A survey of lattice parameter a and density in crystals with the fcc structure

All entries in the table below, the lattice parameter a and density of 8 crystals with the fcc structure, are results of calculations with revPBE performed in VASP.

| crystal | a (Å) | density (g/cm³) |
|---|---|---|
| K | 6.842 | 0.8 |
| Mg | 4.554 | 1.7 |
| Cs | 8.010 | 1.7 |
| P | 3.883 | 3.5 |
| La | 5.372 | 6.0 |
| Se | 4.368 | 6.3 |
| Nb | 4.235 | 8.1 |
| Ni | 3.543 | 8.8 |

As a rule, crystals with a larger lattice parameter a tend to have a lower density, though the tendency is not strict. One exception is Se: its lattice parameter a of 4.368 Å is larger than that of P (3.883 Å), but its density, 6.3 g/cm³, is higher than the 3.5 g/cm³ of P. Of the crystals in the table, Cs has the largest lattice parameter a, at 8.010 Å, and Ni the smallest, at 3.543 Å.